### Computed formation energy and volume per atom of selected crystals of three elements

The table below gives the formation energy and volume per atom of 13 crystals of three elements, which I calculated with PET-OMat-S+D3(BJ) in UPET 0.3.1. The mean atomic mass column comes from the formula alone, not from the calculations.

| crystal | structure | mean atomic mass (u) | formation energy (eV/atom) | volume per atom (Å³) |
|---|---|---|---|---|
| BiTeI | P3m1 | 154 | -0.4946 | 37.38 |
| Ga3InSb4 | P-4m2 | 101 | -0.0626 | 30.30 |
| AsSI | Pnma | 78 | -0.3659 | 26.69 |
| GaTeCl | Pnnm | 78 | -0.8211 | 28.47 |
| Sr4Se3S | Pm-3m | 77 | -2.1566 | 29.32 |
| SnSeS | P3m1 | 77 | -0.4513 | 24.13 |
| HfNCl | Pmmn | 76 | -2.0708 | 19.08 |
| Sr3NCl3 | Pm-3m | 55 | -2.0039 | 26.36 |
| Ga3InS6 | P1 | 52 | -0.7368 | 22.25 |
| Ta3B3N8 | Pm | 49 | -0.5891 | 11.08 |
| In2BN3 | Cmc2_1 | 47 | -0.2726 | 11.44 |
| Sc3InN4 | Cmmm | 38 | -1.5440 | 11.59 |
| MgGeN2 | Pna2_1 | 31 | -0.7457 | 11.79 |

Where the volume per atom is larger, the mean atomic mass tends to be higher too. The tendency does not hold for MgGeN2 and Ta3B3N8. Although MgGeN2 has the larger volume per atom, 11.79 Å³ compared with 11.08 Å³, its mean atomic mass of 31 u is lower than the 49 u of Ta3B3N8.